## Band gap and electron affinity of films that contain aluminium

The table below lists the band gap and electron affinity of 7 films that contain aluminium, all calculated with LDA in CP2K 2026.2. Before these calculations, all structures were relaxed with r2SCAN.

| crystal | crystal structure | film | band gap (eV) | electron affinity (eV) |
|---|---|---|---|---|
| GaAlN2(100) | Pca2_1 | 10.9 Å | 2.2 | 3.8 |
| Al2Ga3As5(100) | I-4m2 | 4.0 Å | 1.7 | 3.8 |
| Al2InP3(100) | Imm2 | 7.9 Å | 1.4 | 4.3 |
| AlGa2In2P5(11-20) | R3m | 7.9 Å | 1.3 | 4.3 |
| Al2AsN(010) | Cm | 5.4 Å | 1.1 | 3.8 |
| Sc4AlInN6(010) | C2/m | 14.0 Å | 0.5 | 3.2 |
| Al2GaInSbAs3(010) | Cm | 6.2 Å | 0.3 | 4.8 |

The largest band gap in the table belongs to GaAlN2(100) (2.2 eV), and the smallest to Al2GaInSbAs3(010) (0.3 eV). No obvious pattern links the electron affinity of these crystals to their band gap. Mean band gap: 0.9 eV for the 4 crystals that contain indium, 1.7 eV for all the others.